Crystals that contain sodium: calculated elastic constant C12, shear modulus, transverse speed of sound and basal-plane thermal expansion coefficient at 300 K

Using UPET 0.3.1 at the PET-OMAD-S level, the elastic constant C12, shear modulus, transverse speed of sound and basal-plane thermal expansion coefficient at 300 K were computed for 9 crystals that contain sodium, and the table below reports them.

| crystal | C12 (GPa) | shear modulus (GPa) | transverse speed of sound (km/s) | basal-plane thermal expansion coefficient at 300 K (×10⁻⁶/K) |
|---|---|---|---|---|
| NaLiS (P4/nmm) | 4.7 | 25.49 | 3.6 | 23.0 |
| NaMgAs (P4/nmm) | 8.3 | 18.66 | 2.5 | 36.6 |
| NaSnP (P6_3mc) | 18.9 | 17.93 | 2.2 | 18.0 |
| NaSrP (P-62m) | 19.2 | 28.36 | 3.0 | 15.9 |
| NaCaP (P-62m) | 25.2 | 30.14 | 3.6 | 24.8 |
| NaScS2 (R-3m) | 29.2 | 35.08 | 3.5 | 16.5 |
| NaInSe2 (R-3m) | 30.3 | 22.99 | 2.1 | 18.7 |
| NaTiS2 (R-3m) | 31.1 | 39.00 | 3.5 | 17.5 |
| NaScO2 (R-3m) | 67.2 | 72.60 | 4.5 | 11.6 |

Across the table, crystals with a higher elastic constant C12 mostly have a higher shear modulus as well, although the link is not strict. The comparison between NaSnP and NaLiS departs from this pattern, since NaSnP has the higher elastic constant C12, 18.9 GPa against 4.7 GPa, while its shear modulus is lower, 17.93 GPa against 25.49 GPa.

The tendency is broken by NaInSe2 and NaSrP as well, since NaInSe2 has the higher elastic constant C12 (30.3 GPa against 19.2 GPa) while its shear modulus, 22.99 GPa, is lower than the 28.36 GPa of NaSrP. Looking at the elastic constant C12 column, NaScO2 stands at the top with 67.2 GPa, whereas NaLiS, at 4.7 GPa, has the lowest elastic constant C12 of the table.